**Crystals of four elements: density, mean nearest-neighbour distance and band gap**

Listed: density, mean nearest-neighbour distance and band gap of 10 crystals of four elements. All values were calculated with PBE in VASP.

```
crystal,structure,density (g/cm³),mean nearest-neighbour distance (Å),band gap (eV)
MgRu6As2P2,Amm2,8.7,2.4408,0.000
Co3Pd3Si2Ge,P-6,8.8,2.3881,0.000
Zn2CdCuO4,P3m1,5.8,2.0234,0.000
Hf2CoRu2Si4,Imm2,8.5,2.4389,0.000
TaNbWSi6,I4mm,8.0,2.6554,0.000
Al4GaIn2Sb7,Imm2,4.7,2.7188,0.295
Li2NbSbO6,P4/mmm,4.4,2.1242,0.941
Sc4GaB2N7,Cm,3.7,1.8175,1.054
Na4VAlO6,F222,3.5,2.0215,1.588
Ba7SrZn4S12,Pm,4.3,2.6350,2.133
```

Mean band gap: 0.000 eV for the 3 crystals that contain silicon, 0.859 eV for all others. A tendency is seen for the density to be lower in crystals whose band gap is larger. Ba7SrZn4S12 and Sc4GaB2N7 run against this. Ba7SrZn4S12 has the larger band gap (2.133 eV against 1.054 eV), but its density, 4.3 g/cm³, is higher than the 3.7 g/cm³ of Sc4GaB2N7.

With PBE, volumes are usually slightly overestimated, and the densities are correspondingly slightly too low. Whether each of these crystals can actually be made is not established by such calculations, and some are known only on paper.